### Bulk modulus and elastic constant C33 across a set of crystals that contain aluminium

The table summarizes PET-MAD-S 1.6 results from UPET 0.3.1 for the bulk modulus and elastic constant C33 of 10 crystals that contain aluminium.

<table>
<tr><th>crystal</th><th>structure</th><th>bulk modulus (GPa)</th><th>C33 (GPa)</th></tr>
<tr><td>Al3Ga3Cd2</td><td>P-4m2</td><td>67.26</td><td>96.28</td></tr>
<tr><td>AlB2N3</td><td>I-4m2</td><td>297.26</td><td>606.82</td></tr>
<tr><td>AlIn2As2N</td><td>P3m1</td><td>75.35</td><td>158.69</td></tr>
<tr><td>Ti2AlCu</td><td>I4/mmm</td><td>119.05</td><td>176.20</td></tr>
<tr><td>ScAl2GaS6</td><td>R3</td><td>93.84</td><td>152.93</td></tr>
<tr><td>Al3GaSb4</td><td>P-4m2</td><td>50.57</td><td>74.12</td></tr>
<tr><td>ScAlIn4N6</td><td>P3m1</td><td>147.26</td><td>245.41</td></tr>
<tr><td>AlGa2N3</td><td>P3m1</td><td>194.81</td><td>423.35</td></tr>
<tr><td>Zr2HfAl2N5</td><td>R-3m</td><td>220.68</td><td>491.15</td></tr>
<tr><td>Al4As3P</td><td>P-4m2</td><td>70.35</td><td>107.27</td></tr>
</table>

At one end of the range sits AlB2N3, with a bulk modulus of 297.26 GPa. At the other end is Al3GaSb4, with 50.57 GPa. Looking down the table, the crystals with a higher bulk modulus mostly show a higher elastic constant C33 as well. ScAl2GaS6 does not fit this tendency: its bulk modulus is higher than that of AlIn2As2N (93.84 GPa against 75.35 GPa), yet its elastic constant C33 is lower (152.93 GPa against 158.69 GPa). On average, the bulk modulus comes to 187.07 GPa for the 5 crystals that contain nitrogen and to 80.21 GPa for the others.